The mean nearest-neighbour distance and density of 18 crystals that contain gallium are listed below. They were computed with UPET 0.3.1, using PET-OMat-S. The mean atomic mass in the table was not calculated. It is taken from the formula.

```
crystal,structure,mean nearest-neighbour distance (Å),mean atomic mass (u),density (g/cm³)
Al2GaB2N5,R3m,1.71,21.5,3.969
Sc3Al2GaN6,P3m1,1.98,28.5,3.707
MgZn2GaInO6,Pm,1.99,39.6,5.319
AlGaIn2N4,P222_1,2.00,47.8,5.918
GaInO3,I4/mcm,2.01,46.5,6.832
Ga2FeNi5N2,I4/mmm,2.04,51.7,7.947
YMgGaSnN4,Pm,2.07,44.7,5.076
Ga6As3P2N,P3m1,2.32,59.9,4.795
GaInAsP,P1,2.48,72.6,4.816
Al2GaIn3As6,Pm,2.53,76.5,4.790
Ga3In4As6P,R3m,2.55,82.1,5.099
Li2AlGaGe2,R3m,2.60,42.6,3.881
Al2Ga3Sb4As,Cm,2.62,82.5,4.773
YGaInP3,C2/m,2.67,61.1,4.886
TiGa6W,C2/m,2.68,81.3,8.635
Hf3Ga2,P4/mbm,2.70,135.0,11.557
GaIn3Te2Se2,F222,2.91,103.4,5.636
GaIn2Te3,C2/m,3.07,113.7,6.367
```

At the top of the range in mean nearest-neighbour distance stands GaIn2Te3, with 3.07 Å. At the bottom stands Al2GaB2N5, with 1.71 Å. The table shows a link between the two properties. A larger mean nearest-neighbour distance mostly comes with a higher mean atomic mass. Li2AlGaGe2 and Ga2FeNi5N2 go against this tendency. The mean nearest-neighbour distance of Li2AlGaGe2 is larger, 2.60 Å against 2.04 Å. Yet its mean atomic mass is lower, 42.6 u against 51.7 u. YGaInP3 and Hf3Ga2 have nearly the same mean nearest-neighbour distance, 2.67 Å and 2.70 Å. Their mean atomic mass differs clearly, 61.1 u against 135.0 u.